### Data set of films with (11-20) faces with electron affinity and ionisation energy

Each row holds one of 13 films with (11-20) faces, together with its electron affinity and ionisation energy. The values come from PBE calculations run in CP2K 2026.2. All structures were first relaxed with LDA, and these relaxed structures were used here.

```
crystal             crystal structure    film  electron affinity (eV)  ionisation energy (eV)
NaNbO3(11-20)                     R3c   8.1 Å                   4.328                   7.231
LiNbO3(11-20)                     R3c  10.1 Å                   3.969                   7.107
CaHfO2F2(11-20)                   R3m   5.5 Å                   2.402                   6.929
Li5Br2Cl3(11-20)                 R-3m   5.4 Å                   1.916                   6.141
Al2AsP(11-20)                    P3m1   7.8 Å                   3.980                   5.774
Al2Ga3As2P3(11-20)                R3m   5.8 Å                   5.118                   5.432
Hg2AsI(11-20)                     R3m   6.7 Å                   3.759                   5.392
Cd3Te2Se(11-20)                  P3m1   6.7 Å                   3.555                   5.237
MgSnTeS(11-20)                    R3m   6.1 Å                   3.350                   4.780
GaInSbAs(11-20)                   R3m   6.4 Å                   4.680                   4.727
YAlO3(11-20)                     P3m1   9.9 Å                   1.714                   4.635
Al2InBSb4(11-20)                  R3m   8.4 Å                   4.029                   4.617
ScNbCo2Sb2(11-20)                 R3m   8.3 Å                   3.975                   4.069
```

At the top end of the ionisation energy range stands NaNbO3(11-20) with 7.231 eV. The bottom end is ScNbCo2Sb2(11-20) with 4.069 eV. As far as this table goes, ionisation energy does not follow electron affinity in any clear way.